Calculations with GPAW 26.7.0 at the revPBE level have now been completed for 7 crystals with the Heusler structure, and the table gives their density of states near the Fermi level and Fermi velocity. These results rest on structures relaxed earlier with PBE. The column of mean atomic masses follows from each formula and needs no calculation.

```
crystal,mean atomic mass (u),DOS within 0.2 eV of the Fermi level (states/eV per atom),mean Fermi velocity (×10⁵ m/s)
Sr2LaIn,107,1.57,2.346
Ti2MnOs,85,0.65,4.262
Sr2LuIn,116,0.55,3.838
MnAlGa2,55,0.55,6.550
MnAlPt2,118,0.48,6.676
MnAlAu2,119,0.40,8.078
LiGaAg2,73,0.28,11.921
```

In general, the density of states near the Fermi level is lower where the Fermi velocity is higher, with some exceptions. The trend does not hold for Ti2MnOs and Sr2LuIn. Although Ti2MnOs has the higher Fermi velocity (4.262 ×10⁵ m/s against 3.838 ×10⁵ m/s), its density of states near the Fermi level is higher: 0.65 states/eV per atom against 0.55 states/eV per atom. For Fermi velocity, the range runs from 2.346 ×10⁵ m/s for Sr2LaIn up to 11.921 ×10⁵ m/s for LiGaAg2.